The table below lists the surface energy, mean nearest-neighbour distance, work function and density of states near the Fermi level of 11 films with (0001) faces, all calculated with r2SCAN in VASP 6.6.1.

```
crystal         crystal structure    film  surface energy (J/m²)  mean nearest-neighbour distance (Å)  work function (eV)  DOS within 0.2 eV of the Fermi level (states/eV per atom)
La(0001)                      hcp   8.9 Å                   0.80                                 3.71                3.14                                                        2.2
Zr(0001)                   P6/mmm   5.2 Å                   2.26                                 2.90                3.75                                                        1.3
ScCd3(0001)              P6_3/mmc  12.0 Å                   0.85                                 3.02                3.92                                                        0.5
NbSi2(0001)                P6_222  13.1 Å                   2.40                                 2.57                4.04                                                        0.6
Ti3Pb(0001)              P6_3/mmc   7.1 Å                   1.58                                 2.89                4.18                                                        1.7
Ga2InAu2(0001)           P6_3/mmc  19.3 Å                   0.81                                 2.64                4.19                                                        0.4
Li3Ga2(0001)                 R-3m   9.2 Å                   2.02                                 2.57                4.28                                                        0.4
Sb(0001)                     R-3m  11.0 Å                   0.16                                 2.93                4.37                                                        0.1
Ti(0001)                      hcp   7.0 Å                   2.26                                 2.79                4.52                                                        2.1
Ga(0001)                     R-3m  18.4 Å                   0.94                                 2.58                4.61                                                        0.4
TiNi3(0001)              P6_3/mmc  10.3 Å                   2.38                                 2.46                5.11                                                        0.9
```

Of all entries, NbSi2(0001) shows the highest surface energy and Sb(0001) the lowest. The surface energy and the mean nearest-neighbour distance broadly move in opposite directions: where the surface energy is higher, the mean nearest-neighbour distance is usually smaller. Not every pair follows this pattern. Although Zr(0001) has a higher surface energy than Ga(0001), 2.26 J/m² versus 0.94 J/m², its mean nearest-neighbour distance of 2.90 Å is larger than that of Ga(0001), which is 2.58 Å.